Calculated density and volume per atom for crystals that contain zirconium

Below are the density and volume per atom of 11 crystals that contain zirconium. The calculations used LDA as implemented in VASP. The mean atomic mass is not a calculated result. It follows directly from the formula.

| crystal | mean atomic mass (u) | density (g/cm³) | volume per atom (Å³) |
|---|---|---|---|
| Zr2HfTaNb4W4 (Pmm2) | 137 | 12.62 | 18.08 |
| ZrReTe2S2 (P-6m2) | 99 | 7.55 | 21.87 |
| Zr2Ti2CuAg (P4mm) | 75 | 7.28 | 17.10 |
| ZrSeS (P-6m2) | 67 | 5.05 | 22.16 |
| ZrTaSi4 (Pmma) | 64 | 6.97 | 15.28 |
| Ba4Zr3HfO12 (Im-3m) | 60 | 6.92 | 14.31 |
| ZrSi (Cmmm) | 60 | 5.75 | 17.21 |
| ZrNbN2 (I4_1/amd) | 53 | 8.04 | 10.95 |
| BaSrZr2O6 (Amm2) | 50 | 5.92 | 14.12 |
| ZrTi3O8 (C2/m) | 30 | 4.70 | 10.68 |
| ZrSi3O8 (P2/m) | 25 | 4.74 | 8.86 |

The mean atomic mass and the volume per atom tend to rise together: a higher mean atomic mass usually comes with a larger volume per atom. The tendency does not hold for Zr2HfTaNb4W4 and ZrSeS. Although Zr2HfTaNb4W4 has a higher mean atomic mass (137 u against 67 u), its volume per atom of 18.08 Å³ is smaller than the 22.16 Å³ of ZrSeS. ZrSeS has the largest volume per atom in the table, 22.16 Å³, and ZrSi3O8 has the smallest volume per atom, 8.86 Å³.